Crystals with the rutile structure: birefringence and lattice parameter a

Each row holds one of 8 crystals with the rutile structure. The columns give the birefringence and lattice parameter a, calculated with PBE in Quantum ESPRESSO.

\begin{tabular}{lrr}
\hline
crystal & birefringence, extraordinary less ordinary index & a (Å) \\
\hline
MgCl2 & 0.0115 & 6.017 \\
BeF2 & 0.0136 & 4.357 \\
MgF2 & 0.0141 & 4.697 \\
ZnF2 & 0.0344 & 4.794 \\
CaF2 & 0.0346 & 5.236 \\
CdF2 & 0.0444 & 5.208 \\
SiO2 & 0.0454 & 4.238 \\
HfO2 & 0.1329 & 4.868 \\
\hline
\end{tabular}

No clear link between the birefringence and the lattice parameter a appears in these data. Consider the series BeF2 4.357 Å, MgF2 4.697 Å, CaF2 5.236 Å. One element moves down its group, and the lattice parameter a rises at every step. The lattice parameter a ranges from 4.238 Å for SiO2 to 6.017 Å for MgCl2.